Calculated elastic constant C11 and longitudinal speed of sound of crystals of three elements

We report here the elastic constant C11 and longitudinal speed of sound of 18 crystals of three elements. Each value comes from a PET-OMat-S+D3(BJ) calculation run in UPET 0.3.1.

| crystal | structure | C11 (GPa) | longitudinal speed of sound (km/s) |
|---|---|---|---|
| AlHO2 | Pa-3 | 436.0 | 10.58 |
| LuNiBi | half-Heusler | 187.1 | 3.85 |
| Sr3NCl3 | Pm-3m | 112.1 | 4.99 |
| Zn6TeS5 | P31m | 110.6 | 4.89 |
| Ga4InAs5 | I-4 | 99.8 | 4.49 |
| Lu2CdS4 | spinel | 90.6 | 4.20 |
| Ga3InSb4 | P-4m2 | 85.8 | 3.83 |
| ZnCdSe2 | R3m | 82.8 | 3.84 |
| Ca3BiCl3 | Pm-3m | 79.0 | 4.08 |
| Sr3SbCl3 | Pm-3m | 76.3 | 4.03 |
| GaIn2Sb3 | P3m1 | 74.0 | 3.55 |
| CsZnSb | P-6m2 | 71.5 | 3.13 |
| HgCdSe2 | R3m | 71.4 | 3.14 |
| Na3SbS3 | R3c | 61.4 | 4.08 |
| Cd2AsI | P3m1 | 59.7 | 2.71 |
| Hg2TeS | P3m1 | 57.7 | 2.71 |
| Cd2HgTe3 | P3m1 | 57.6 | 2.87 |
| Cs2SnBr6 | Fm-3m | 16.2 | 2.07 |

There is a general tendency for the elastic constant C11 to be higher in crystals whose longitudinal speed of sound is higher. An exception is found in Na3SbS3 and Ga3InSb4. The longitudinal speed of sound is 4.08 km/s for Na3SbS3 and 3.83 km/s for Ga3InSb4, so Na3SbS3 has the higher longitudinal speed of sound, while its elastic constant C11, 61.4 GPa, is lower than that of Ga3InSb4, 85.8 GPa. At the upper end of the elastic constant C11 column stands AlHO2 with 436.0 GPa. At the lower end stands Cs2SnBr6 with 16.2 GPa.